Elastic constant C13, product of resistivity and mean free path, transverse speed of sound and maximum zone-centre phonon frequency without LO shift for a set of crystals of space group P4/mmm that contain ruthenium

I calculated elastic constant C13, product of resistivity and mean free path, transverse speed of sound and maximum zone-centre phonon frequency without LO shift for 10 crystals of space group P4/mmm that contain ruthenium with PBEsol, using the unnamed plane-wave code. The results are collected in the table below.

| crystal | C13 (GPa) | resistivity × mean free path (×10⁻¹⁶ Ω m²) | transverse speed of sound (km/s) | max. phonon at Γ, no LO shift (cm⁻¹) |
|---|---|---|---|---|
| Cu2RuMo | 186.8 | 7.391 | 2.724 | 259 |
| TiAl2Ru3 | 152.4 | 7.598 | 3.627 | 344 |
| Al2RhRu | 141.8 | 10.652 | 3.875 | 355 |
| Ta2RuW | 175.0 | 15.859 | 2.537 | 209 |
| Al3Rh2Ru | 134.0 | 15.473 | 3.877 | 397 |
| Al2PtRu | 162.7 | 19.806 | 3.241 | 337 |
| Al3Cu2Ru | 110.5 | 15.156 | 3.608 | 398 |
| Ti2RuMo | 134.3 | 6.768 | 3.153 | 330 |
| Al3Ni2Ru | 124.9 | 11.255 | 3.860 | 379 |
| AlRu2Mo | 210.1 | 10.266 | 3.274 | 330 |

The elastic constant C13 and the maximum zone-centre phonon frequency without LO shift tend to move in opposite directions: a higher elastic constant C13 usually comes with a lower maximum zone-centre phonon frequency without LO shift. An exception is TiAl2Ru3: its elastic constant C13 (152.4 GPa) is higher than that of Ti2RuMo (134.3 GPa), yet its maximum zone-centre phonon frequency without LO shift (344 cm⁻¹) is higher than that of Ti2RuMo (330 cm⁻¹). The largest value of elastic constant C13 in this set, 210.1 GPa, is that of AlRu2Mo. The smallest, 110.5 GPa, is that of Al3Cu2Ru.